Substitution energy and maximum gap near the Fermi level for a set of point defects in crystals that contain gallium

The substitution energy and maximum gap near the Fermi level in the following table were computed in VASP with PBEsol, for 10 point defects in crystals that contain gallium.

```
crystal     crystal structure                                                             defect  substitution energy (eV)  max. gap near the Fermi level (eV)
AlGaAg2Se4                I-4                                         Hg-doped, cell of 32 atoms                     1.733                                 0.6
Ga2InN3                    Cm                                         Pb-doped, cell of 24 atoms                     2.272                                 0.2
AlGa2As3                 Imm2                                         In-doped, cell of 30 atoms                     0.325                                 0.8
GaIn2P3                 I-4m2  Mg-doped, −1% biaxial strain in the (001) plane, cell of 30 atoms                     0.477                                 1.0
AlGa5PN5                   R3                                         Si-doped, cell of 24 atoms                     0.339                                 1.4
Al4GaInAs6               C222                                         Sb-doped, cell of 24 atoms                     0.804                                 1.0
AlGaIn2N4                 I-4                                         Sn-doped, cell of 32 atoms                     0.758                                 0.8
Mg2GaCuSe4              I-42m                                          S-doped, cell of 40 atoms                    −0.328                                 1.0
Ga5InN6                  P3m1                                         Hg-doped, cell of 36 atoms                     4.503                                 0.7
AlGa5As3P3                 Cm                                         Sn-doped, cell of 36 atoms                     1.782                                 0.5
```

The lowest substitution energy belongs to S-doped Mg2GaCuSe4, at −0.328 eV. The highest belongs to Hg-doped Ga5InN6, at 4.503 eV. On the whole, the substitution energy tends to be lower where the maximum gap near the Fermi level is larger. This does not hold for Sb-doped Al4GaInAs6 and In-doped AlGa2As3. Although Sb-doped Al4GaInAs6 has a larger maximum gap near the Fermi level, 1.0 eV against 0.8 eV, its substitution energy of 0.804 eV is higher than the 0.325 eV of In-doped AlGa2As3.

The energies refer to neutral defects, with the pure elements as the source and sink for atoms.